Crystals of space group R-3m: densities

The calculations cover 7 crystals of space group R-3m. They were run with HSE06+D3 in VASP 6.6.1. The table collects the resulting densities. The column for mean atomic mass comes from the chemical formula alone.

| crystal | mean atomic mass (u) | density (g/cm³) |
|---|---|---|
| As2Te2Se | 96.8 | 6.19 |
| MgCl2 | 31.7 | 2.30 |
| CS14 | 30.7 | 1.83 |
| MgAl2Se4 | 56.3 | 3.89 |
| HfSe2 | 112.1 | 7.12 |
| GaTe | 98.7 | 5.29 |
| F | 19.0 | 1.95 |

Crystals with a higher density mostly have a higher mean atomic mass as well. This is a tendency, not a strict rule. An exception appears with As2Te2Se and GaTe. Of the two, As2Te2Se has the higher density: 6.19 g/cm³ versus 5.29 g/cm³. Its mean atomic mass, however, is lower: 96.8 u versus 98.7 u. The less dense crystal here is GaTe. This holds although its atoms are heavier. Its volume per atom is 31.0 Å³. For As2Te2Se, the volume per atom is only 26.0 Å³. The extra room more than cancels the extra mass. Split the table into two groups. The 3 crystals that contain selenium average 5.73 g/cm³ in density. The rest average 2.84 g/cm³. Of all crystals in the table, HfSe2 has the highest density, at 7.12 g/cm³. The lowest density belongs to CS14, at 1.83 g/cm³.